Crystals that contain fluorine: volume per atom, elastic constant C13, density and band gap

Each row holds one of 6 crystals that contain fluorine. The columns give the volume per atom, elastic constant C13, density and band gap, calculated with PBE+D3(BJ) in SIESTA 5.4.2.

```
crystal	structure	volume per atom (Å³)	C13 (GPa)	density (g/cm³)	band gap (eV)
CaPbF4	R-3m	15.82	56.64	5.655	4.68
Li2SnF6	P-31m	10.94	45.70	4.158	4.62
BaLiTeF	P4/nmm	24.17	32.39	4.997	2.89
Cs2CdF4	I4/mmm	21.39	24.16	5.038	4.17
Cs2CdCl2F2	I4/mmm	29.09	21.29	3.973	3.61
K2MgH2F2	I4/mmm	15.74	17.48	2.147	4.75
```

A higher elastic constant C13 tends to go with a higher density. The rule does not hold for every pair. Li2SnF6 and Cs2CdF4 form an exception. The elastic constant C13 of Li2SnF6 is 45.70 GPa, against 24.16 GPa for Cs2CdF4. The density of Li2SnF6 is 4.158 g/cm³, which is lower than the 5.038 g/cm³ of Cs2CdF4. CaPbF4 has the highest elastic constant C13, with 56.64 GPa. K2MgH2F2 has the lowest, with 17.48 GPa. Measured band gaps are usually larger than those calculated with PBE+D3(BJ).